The minimum direct gaps below were calculated for 11 crystals that contain hydrogen with PBE, using CP2K. All crystal structures had first been relaxed with PBEsol. The mean atomic mass is not a calculated result. It follows from the formula.

```
crystal    structure  minimum direct gap (eV)  mean atomic mass (u)
Na3AgH4O4         Cm                      1.3                 20.41
KAgH2O2           Pm                      1.2                 30.16
CaH2          rutile                      2.8                 14.03
LiAlH4        I4_1/a                      4.0                  6.33
GaHO2           Pnma                      3.6                 25.68
Ca2OsH6        Fm-3m                      2.7                 30.71
Na2TeH2O          Pm                      1.5                 31.93
AlHO2           Pa-3                      5.5                 15.00
MgFePbH6       F-43m                      0.7                 32.60
KLiH2O2           Pm                      3.2                 13.34
ZnCdH2F2        Cmmm                      1.3                 36.30
```

The largest minimum direct gap belongs to AlHO2 (5.5 eV), the smallest to MgFePbH6 (0.7 eV). As minimum direct gap rises, mean atomic mass mostly falls. Compare Ca2OsH6 with Na3AgH4O4. With 2.7 eV, Ca2OsH6 has the larger minimum direct gap (against 1.3 eV), yet its mean atomic mass of 30.71 u is higher than the 20.41 u of Na3AgH4O4.